**Table of calculated band gaps: crystals of space group I-4**

This table gives calculated values, not measured ones: the band gaps of 15 crystals of space group I-4, obtained with r2SCAN in GPAW. A relaxation with PBEsol precedes these calculations and supplies the crystal structures. Unlike the other columns, the mean atomic mass requires no calculation beyond the formula. Calculations of this kind do not show whether all of these crystals can be made, and some of them exist only on paper.

| crystal | band gap (eV) | mean atomic mass (u) |
|---|---|---|
| BNO4 | 7.223 | 14.8 |
| YTaGe2O8 | 3.935 | 45.3 |
| NaAgRe2O8 | 2.479 | 52.6 |
| AlGaAg2S4 | 1.970 | 55.1 |
| Al4GaAs5 | 1.813 | 55.2 |
| MgZnSi2As4 | 1.472 | 55.7 |
| MgAg2SnS4 | 1.150 | 60.9 |
| SiGe5Sn2 | 0.355 | 78.6 |
| MgAu2SnS4 | 0.161 | 83.1 |
| AlGaCu2Te4 | 0.960 | 91.8 |
| LiIn2AuSe4 | 0.725 | 93.7 |
| MgGaInTe4 | 1.576 | 102.7 |
| Cd4HgSe5 | 0.737 | 104.5 |
| GaInNiTe4 | 0.000 | 107.7 |
| AlInCdTe4 | 1.553 | 109.2 |

A larger band gap tends to go with a lower mean atomic mass in this table. Counter to this tendency, the mean atomic mass of AlInCdTe4 (109.2 u) is higher than that of SiGe5Sn2 (78.6 u), even though the band gap of AlInCdTe4 is larger (1.553 eV vs 0.355 eV). Among the 3 crystals that contain oxygen, the mean band gap is 4.546 eV, against 1.039 eV for all other entries.